For 7 crystals of space group R3m, we calculated the minimum optical phonon frequency, shear modulus and transverse speed of sound with MACE-MPA-0 as implemented in MACE.

| crystal | min. optical phonon at Γ (cm⁻¹) | shear modulus (GPa) | transverse speed of sound (km/s) |
|---|---|---|---|
| Sc2GaIn2N5 | 71 | 94 | 3.8 |
| GeSnTeS | 58 | 15 | 1.7 |
| Ti2Si3C5 | 85 | 80 | 4.8 |
| Cd3Hg2Te3Se2 | 19 | 13 | 1.4 |
| YSc2Al2P5 | 59 | 49 | 3.8 |
| YSc2Al2Sb5 | 42 | 29 | 2.3 |
| YSc2Al2As5 | 45 | 37 | 2.7 |

- The highest shear modulus in the table belongs to Sc2GaIn2N5, at 94 GPa, and the lowest shear modulus to Cd3Hg2Te3Se2, at 13 GPa.
- On the whole, the shear modulus and the transverse speed of sound rise together, with a higher shear modulus mostly matching a higher transverse speed of sound.
- Sc2GaIn2N5 and Ti2Si3C5 run against this tendency. Sc2GaIn2N5 has the higher shear modulus of the two (94 GPa against 80 GPa), yet its transverse speed of sound is lower (3.8 km/s against 4.8 km/s).
- Along YSc2Al2P5 49 GPa, YSc2Al2As5 37 GPa, YSc2Al2Sb5 29 GPa, where only one element changes down a group, each step lowers the shear modulus.